For 9 crystals of space group Cm that contain tin, the minimum optical phonon frequency and Poisson's ratio were calculated with SevenNet-l3i5 using SevenNet 0.13.0, and the table gives the results.

| crystal | min. optical phonon at Γ (cm⁻¹) | Poisson's ratio |
|---|---|---|
| ZrSnPb2O6 | 32 | 0.285 |
| Zn4CdSnO6 | 46 | 0.403 |
| Ga2Pd3Sn2 | 60 | 0.413 |
| Si4Ge5Sn | 62 | 0.297 |
| Mg2SiSnO6 | 64 | 0.284 |
| ZnSnO3 | 65 | 0.368 |
| Si4Ge3SnC2 | 70 | 0.349 |
| Si5Ge2SnC4 | 76 | 0.282 |
| Ga2Co3Sn2 | 79 | 0.358 |

The Poisson's ratio and the minimum optical phonon frequency vary here without an evident connection. Calculations of this kind do not show whether all of these crystals can be made. Some exist only on paper.